### Effective electron mass and band gap of crystals that contain tin

Below are the effective electron mass and band gap of 8 crystals that contain tin. They were calculated with SCAN. The program was GPAW. The structures used here were not relaxed with the same method. Their relaxation had been done with rev-vdW-DF2. Mean atomic mass comes directly from the formula. The calculations do not produce it.

| crystal | structure | electron mass (mₑ) | band gap (eV) | mean atomic mass (u) |
|---|---|---|---|---|
| SnPbI2F2 | P4mm | 0.380 | 1.849 | 103 |
| GeSnSe2 | P2_1/m | 0.218 | 0.664 | 87 |
| CaSnO2 | P4mm | 0.347 | 1.812 | 48 |
| Ge3SnTe2Se2 | Pm | 0.196 | 0.513 | 94 |
| CaSnI2F2 | P4mm | 0.432 | 2.393 | 75 |
| GeSnSe2 | Pmn2_1 | 0.222 | 0.590 | 87 |
| SnPb3O4 | I4mm | 0.317 | 0.994 | 101 |
| BaSnO2 | P4mm | 0.503 | 1.090 | 72 |

The effective electron mass ranges from 0.196 mₑ for Ge3SnTe2Se2 to 0.503 mₑ for BaSnO2. The table shows a tendency. The band gap mostly grows with the effective electron mass.

Compare BaSnO2 with SnPbI2F2. The effective electron mass is larger for BaSnO2 (0.503 mₑ against 0.380 mₑ). The band gap is smaller for BaSnO2 (1.090 eV against 1.849 eV). This runs against the tendency. The mean effective electron mass is 0.212 mₑ for the 3 crystals that contain selenium. It is 0.396 mₑ for all other crystals.